## Films with (11-20) faces that contain sulfur: calculated band gap, electron affinity and ionisation energy

The table lists band gap, electron affinity and ionisation energy for 17 films with (11-20) faces that contain sulfur, all calculated at the PBEsol level with VASP. Geometries come from an earlier relaxation with PBE.

```
crystal            crystal structure    film  band gap (eV)  electron affinity (eV)  ionisation energy (eV)
Pb2SeS(11-20)                   R-3m   8.6 Å           1.22                   3.550                   4.768
ZnCdSeS(11-20)                  P3m1   6.1 Å           1.97                   3.999                   5.969
CdHgSeS(11-20)                  P3m1   8.6 Å           1.16                   4.623                   5.783
Al2CS(11-20)                     R3m   6.9 Å           1.08                   3.812                   4.889
Sn4PbTe2S3(11-20)                R3m   8.6 Å           0.91                   3.691                   4.603
KYS2(11-20)                     R-3m   6.1 Å           1.77                   2.531                   4.299
CdHgS2(11-20)                    R3m   8.4 Å           1.09                   4.760                   5.845
CdPbTeS(11-20)                   R3m   6.4 Å           1.80                   3.292                   5.090
AlInS3(11-20)                    R3c  12.7 Å           1.42                   4.963                   6.388
BaAg2S2(11-20)                 P-3m1   8.8 Å           1.01                   3.127                   4.135
Cd5Te2Se2S(11-20)                R3m   6.7 Å           1.41                   4.163                   5.575
ZnCd2S3(11-20)                  P3m1   8.1 Å           1.79                   4.264                   6.051
SnPbSeS(11-20)                   R3m   8.5 Å           1.01                   3.557                   4.569
KTiS2(11-20)                    R-3m   3.7 Å           0.24                   3.145                   3.382
CdZnS2(11-20)                    R3m   6.0 Å           1.97                   4.019                   5.986
ZnCd2SeS2(11-20)                P3m1   8.3 Å           1.61                   4.291                   5.902
LiScS2(11-20)                   R-3m   3.7 Å           2.85                   3.428                   6.278
```

At 2.85 eV, the band gap of LiScS2(11-20) is the largest in the set, while KTiS2(11-20) sits at the bottom with 0.24 eV. The band gap mostly follows the ionisation energy: the higher the one, the larger the other, with some exceptions. CdHgS2(11-20) and KYS2(11-20) go against this: CdHgS2(11-20) has the higher ionisation energy (5.845 eV against 4.299 eV), yet its band gap is smaller, 1.09 eV against 1.77 eV. The 4 crystals that contain zinc have a mean band gap of 1.83 eV. The others average 1.31 eV. Compare AlInS3(11-20) and LiScS2(11-20). Their ionisation energies almost match (6.388 eV, 6.278 eV), while their band gaps differ clearly (1.42 eV, 2.85 eV).